### Films that contain boron: mean nearest-neighbour distance and surface energy

The following table collects the calculated mean nearest-neighbour distance and surface energy of 15 films that contain boron. The calculations were carried out in MACE at the MACE-MPA-0 level.

```
crystal        crystal structure    film  mean nearest-neighbour distance (Å)  surface energy (J/m²)
Pt4B(0001)                  R-3m  15.8 Å                                 2.27                   1.23
Mn2B(101)                 I4/mcm   4.7 Å                                 2.10                   2.89
Al3BP4(010)                   Cm   3.7 Å                                 2.10                   0.53
InBP2(11-20)                P3m1   7.3 Å                                 2.09                   0.01
MoB(001)                    Cmcm   9.2 Å                                 2.04                   3.36
FeCoB(110)                  Fmmm   3.5 Å                                 2.00                   2.62
CoB(010)                    Pnma   9.1 Å                                 1.96                   2.61
FeB(001)                    Pnma   9.9 Å                                 1.93                   2.82
MnB(001)                    Pnma   6.1 Å                                 1.92                   2.98
RuB2(100)                   Pmmn   5.7 Å                                 1.84                   2.34
CrB4(110)                   Immm   9.7 Å                                 1.79                   2.39
MnFeB8(110)                 P2/m  10.0 Å                                 1.76                   1.99
AlB3P2N2(010)                 Cm   7.6 Å                                 1.68                   0.66
B2PN(11-20)                 P3m1   4.3 Å                                 1.62                   0.68
BN(110)              zinc blende   6.4 Å                                 1.51                   2.82
```

Of all crystals listed, Pt4B(0001) has the largest mean nearest-neighbour distance (2.27 Å) and BN(110) the smallest (1.51 Å). Within this table, the surface energy and the mean nearest-neighbour distance show no clear relation.